Calculated values of density of states near the Fermi level and Fermi velocity for 14 crystals that contain nickel follow. Method: LDA. Program: Elk. Before these calculations, each structure was relaxed with PBE. The mean atomic mass is not calculated but follows from the formula.

| crystal | DOS within 0.2 eV of the Fermi level (states/eV per atom) | mean atomic mass (u) | mean Fermi velocity (×10⁵ m/s) |
|---|---|---|---|
| NiSi (Pmmn) | 0.29 | 43.39 | 5.8 |
| LiGa2Ni (Heusler) | 0.28 | 51.27 | 8.7 |
| NiRhBiAs (P3m1) | 0.69 | 111.38 | 5.0 |
| Al2Ni (Immm) | 0.26 | 37.55 | 7.9 |
| TaAlCoNi (P4mm) | 0.67 | 81.39 | 3.5 |
| Ni2HgSi (P4/mmm) | 0.35 | 86.52 | 6.1 |
| NiSi2 (fluorite) | 0.30 | 38.29 | 7.0 |
| AlNi (R-3m) | 0.40 | 42.84 | 6.3 |
| NiSi (CsCl type) | 0.33 | 43.39 | 6.9 |
| TiCdNiCu (P4mm) | 0.49 | 70.63 | 4.1 |
| TiAlCoNi (P4mm) | 0.99 | 48.12 | 2.5 |
| TiZnNiCu (P4mm) | 0.76 | 58.87 | 3.0 |
| Al2NiCu (P4mm) | 0.31 | 44.05 | 6.8 |
| AlNi (P4/mmm) | 0.42 | 42.84 | 7.0 |

Where the density of states near the Fermi level is higher, the Fermi velocity is mostly lower. Against this, AlNi (P4/mmm) has a higher density of states near the Fermi level than NiSi (Pmmn) (0.42 states/eV per atom against 0.29 states/eV per atom) but a higher Fermi velocity (7.0 ×10⁵ m/s against 5.8 ×10⁵ m/s).

The 3 crystals that contain titanium have a mean density of states near the Fermi level of 0.75 states/eV per atom, the others one of 0.39 states/eV per atom. The highest density of states near the Fermi level belongs to TiAlCoNi (0.99 states/eV per atom), the lowest density of states near the Fermi level to Al2Ni (0.26 states/eV per atom).